### Computed densities of states near the Fermi level for crystals that contain nitrogen

The entries in the table are the densities of states near the Fermi level of 8 crystals that contain nitrogen, computed with MS2 in VASP 6.6.1. The atomic positions and cell shapes had already been relaxed with r2SCAN before the present calculations. Unlike the other columns, the mean atomic mass needs no calculation. It is fixed by the formula alone.

| crystal | mean atomic mass (u) | DOS within 0.2 eV of the Fermi level (states/eV per atom) |
|---|---|---|
| ZrTiN2 (C2/m) | 42 | 0.4 |
| CsN3 (I4/mcm) | 44 | 1.0 |
| Nb2VCN2 (I4mm) | 46 | 0.4 |
| Zr6CN3 (R3) | 60 | 0.6 |
| HfTiN2 (C2/m) | 64 | 0.4 |
| HfGeN2 (C2/m) | 70 | 0.1 |
| WMoN2 (Imm2) | 77 | 0.4 |
| ZrW2N3 (Immm) | 83 | 0.5 |

The density of states near the Fermi level ranges from 0.1 states/eV per atom for HfGeN2 to 1.0 states/eV per atom for CsN3. Knowing the mean atomic mass of a crystal in this table tells us little about its density of states near the Fermi level.